Crystals that contain oxygen: mean nearest-neighbour distance and formation energy

The following table contains the mean nearest-neighbour distance and formation energy of 15 crystals that contain oxygen. All values are calculated, using HSE06 in VASP 6.6.1.

```
crystal	structure	mean nearest-neighbour distance (Å)	formation energy (eV/atom)
GaAgO2	P6_3/mmc	2.02	-1.316
AlCoNO	Pmc2_1	1.87	-1.614
Ca8Bi3AsO2	Amm2	2.67	-1.676
SiPbO4	I-4	1.70	-1.710
BaLiCuO2	Imma	1.98	-1.747
HfCd4SiO8	P2/m	2.03	-1.928
AlAgO2	I-42d	1.92	-2.025
Sr4Cu4Se2SOF4	I4mm	2.39	-2.186
SiGeO4	F-43m	1.62	-2.311
Ba6GeO8	Fm-3m	2.36	-2.389
Mg2NbAlO6	Fm-3m	2.01	-2.522
LaAl2BiO6	P-3m1	1.96	-2.578
SiO2	P6_322	1.60	-2.980
TiSi3O8	P3m1	1.62	-3.007
Ca2HfTiO6	P4/mmm	2.10	-3.314
```

Of the crystals in the table, GaAgO2 has the highest formation energy (-1.316 eV/atom) and Ca2HfTiO6 the lowest (-3.314 eV/atom). For these crystals, knowing the formation energy gives little indication of the mean nearest-neighbour distance.